### Computed values of change in volume per atom and distance to the site's neighbours for point defects in crystals that contain silicon

Listed in the table are the change in volume per atom and distance to the site's neighbours of 16 point defects in crystals that contain silicon, computed with SevenNet-l3i5 using the SevenNet code.

```
crystal    crystal structure                      defect  change in volume (%)  mean distance to neighbours (Å)
ScCuSi                 P-62m  Hf-doped, cell of 27 atoms                -0.254                            3.004
Si3GeSn4                  Pm                      25% Sb                 1.148                            2.720
WSi2                  P6_222                    16.7% As                 2.934                            2.675
RuSi               CsCl type  Sb-doped, cell of 32 atoms                 1.990                            2.638
SrAlSi                 P-6m2  In-doped, cell of 24 atoms                 1.355                            2.584
CoSi               CsCl type  Li-doped, cell of 32 atoms                 0.696                            2.493
Si3Sn                  P-4m2  Ga-doped, cell of 32 atoms                -1.176                            2.466
Si2GeSnC2               P3m1                    8.33% Ga                -0.243                            2.456
NbPdSi                  Pnma                    12.5% Ni                -1.294                            2.392
SiO2                    C2/c                    2.78% Br                 4.476                            2.362
HfTi2SiO8                 Pm                     6.25% F                 1.981                            2.193
SnSiO4                   I-4  Ag-doped, cell of 30 atoms                -0.039                            2.003
Si3N4                 P6_3/m                    4.17% Nb                 1.794                            1.961
TiSiO4                  Cmmm   V-doped, cell of 24 atoms                -0.482                            1.958
SiC                 wurtzite   P-doped, cell of 36 atoms                -0.357                            1.847
Mg2SiO4                P-3m1   N-doped, cell of 42 atoms                 0.203                            1.659
```

Of all the crystals in the table, Hf-doped ScCuSi has the largest distance to the site's neighbours, at 3.004 Å, and N-doped Mg2SiO4 the smallest distance to the site's neighbours, at 1.659 Å. There is no obvious tendency connecting change in volume per atom and distance to the site's neighbours in this table, so one cannot be used to guess the other.